## Band gaps of crystals that contain magnesium

For 11 crystals that contain magnesium, the table gives the band gaps as calculated with LAK in VASP 6.6.1. Structures come from an earlier relaxation with r2SCAN. The mean atomic mass column is derived from the formula, not computed.

| crystal | structure | band gap (eV) | mean atomic mass (u) |
|---|---|---|---|
| MgO | R-3m | 5.21 | 20.15 |
| Na4Mg2SeS3 | Fmm2 | 3.36 | 31.57 |
| Mg3Se2S | P-3m1 | 2.75 | 43.82 |
| MgZnCd2S4 | R3m | 2.46 | 55.34 |
| MgCd2Te3 | I-4m2 | 1.89 | 105.32 |
| MgBe2As2 | P-3m1 | 0.86 | 38.43 |
| Mg3ZnTe4 | Cmmm | 0.73 | 81.09 |
| Mg2TaO3 | Immm | 0.00 | 46.26 |
| MgZnGeSb2 | P-6m2 | 0.00 | 81.17 |
| Mg2Cd2TeS3 | Pmmm | 0.00 | 62.15 |
| MgPt | P2_13 | 0.00 | 109.69 |

A higher mean atomic mass tends to go with a smaller band gap. Compare MgCd2Te3 and Mg2TaO3: the mean atomic mass of MgCd2Te3 is higher (105.32 u against 46.26 u), but its band gap is larger (1.89 eV against 0.00 eV).

Calculations like these leave open whether all the crystals can be made. Some of them exist only on paper.